### Computed volume per atom, Debye temperature and maximum zone-centre phonon frequency without LO shift for crystals of space group Pmn2_1

We computed the volume per atom, Debye temperature and maximum zone-centre phonon frequency without LO shift of 11 crystals of space group Pmn2_1 at the PBEsol level in the unnamed code, and the table gathers the values. The mean atomic mass listed alongside is simply derived from each formula. Whether all of these crystals can actually be made is not something these calculations can answer, and some of them are purely hypothetical.

| crystal | mean atomic mass (u) | volume per atom (Å³) | elastic Debye temperature (K) | max. phonon at Γ, no LO shift (cm⁻¹) |
|---|---|---|---|---|
| RuTeSe | 102.5 | 20.2 | 370 | 264 |
| LuTaO4 | 70.0 | 21.0 | 241 | 962 |
| SiCN2 | 17.0 | 8.9 | 1056 | 1159 |
| PdPtSiGe | 100.6 | 15.4 | 324 | 390 |
| VWC | 82.3 | 11.4 | 550 | 740 |
| NbVO4 | 34.6 | 11.8 | 447 | 673 |
| Li2ZnSiS4 | 29.4 | 19.0 | 343 | 536 |
| ZnHgSe2 | 106.0 | 25.3 | 193 | 214 |
| GaInS2 | 62.2 | 21.4 | 270 | 357 |
| OsTeSe | 132.3 | 20.5 | 344 | 267 |
| ZnAg2SnS4 | 66.0 | 22.2 | 233 | 344 |

On the whole, the maximum zone-centre phonon frequency without LO shift falls as the volume per atom rises. Compare LuTaO4 and PdPtSiGe. LuTaO4 has the larger volume per atom, 21.0 Å³ against 15.4 Å³, yet the maximum zone-centre phonon frequency without LO shift of LuTaO4, at 962 cm⁻¹, is higher than the 390 cm⁻¹ of PdPtSiGe. LuTaO4 and GaInS2 have almost the same volume per atom (21.0 Å³ and 21.4 Å³) but a clearly different maximum zone-centre phonon frequency without LO shift: 962 cm⁻¹ against 357 cm⁻¹.